The following 8 crystals of three elements were calculated with PBE in CP2K 2026.2, and the table gives their density, volume per atom and formation energy. Mean atomic masses follow from the formula of each crystal and are not results of the calculations.

| crystal | density (g/cm³) | volume per atom (Å³) | mean atomic mass (u) | formation energy (eV/atom) |
|---|---|---|---|---|
| B2AsN (P3m1) | 4.63 | 9.9 | 28 | 0.19 |
| Ru3PbO8 (C2/m) | 7.44 | 11.9 | 53 | −0.94 |
| CrWO6 (P4/n) | 4.84 | 14.2 | 41 | −1.79 |
| Pd6Si2Ge (P-6) | 9.51 | 14.9 | 85 | −0.62 |
| Zr3Fe4Sb2 (P-62m) | 7.98 | 17.1 | 82 | −0.24 |
| ZnHgSb (P4/nmm) | 8.01 | 26.8 | 129 | 0.05 |
| Sr4Te3O (Pm-3m) | 4.52 | 34.4 | 94 | −1.64 |
| Cs6Cl4O (R-3c) | 3.43 | 42.1 | 87 | −1.75 |

The largest volume per atom in the table belongs to Cs6Cl4O (42.1 Å³), the smallest to B2AsN (9.9 Å³). The volume per atom and the mean atomic mass broadly rise together: a larger volume per atom usually comes with a higher mean atomic mass. Cs6Cl4O and ZnHgSb do not follow this tendency. Cs6Cl4O has the larger volume per atom (42.1 Å³ against 26.8 Å³), but its mean atomic mass (87 u) is lower than that of ZnHgSb (129 u).

The calculated densities are expected to be slightly low, since PBE usually gives slightly larger volumes than measured.